**Band gaps for a set of crystals that contain sulfur**

For 12 crystals that contain sulfur, the table gives the band gaps. These are calculated values, obtained with optB88-vdW in VASP. The crystal structures were relaxed beforehand with r2SCAN+rVV10, a different method from the one used for the values here. No calculation is behind the mean atomic mass. It is fixed by the composition given in the formula.

| crystal | mean atomic mass (u) | band gap (eV) |
|---|---|---|
| ZrS2 (P6_3mc) | 51.78 | 1.01 |
| PtS2 (P6_3mc) | 86.40 | 0.91 |
| PtSnS4 (C2/m) | 73.67 | 0.80 |
| Mo4Te5S3 (Cm) | 93.17 | 0.65 |
| CdSn5S6 (Pm) | 74.86 | 0.61 |
| MgSnS2 (P4/nmm) | 51.78 | 0.59 |
| HfPtS4 (C2/m) | 83.64 | 0.57 |
| ZrPtS4 (C2/m) | 69.09 | 0.55 |
| TiPtS4 (C2/m) | 61.86 | 0.23 |
| PtMoS4 (C2/m) | 69.88 | 0.00 |
| VS2 (P6_3mc) | 38.35 | 0.00 |
| AgPbSBr (P4/nmm) | 106.76 | 0.00 |

In this table the mean atomic mass and the band gap show no clear relation to each other. In TiPtS4 0.23 eV, ZrPtS4 0.55 eV, HfPtS4 0.57 eV, a single element moves down its group from one entry to the next, and each step brings a rise in the band gap.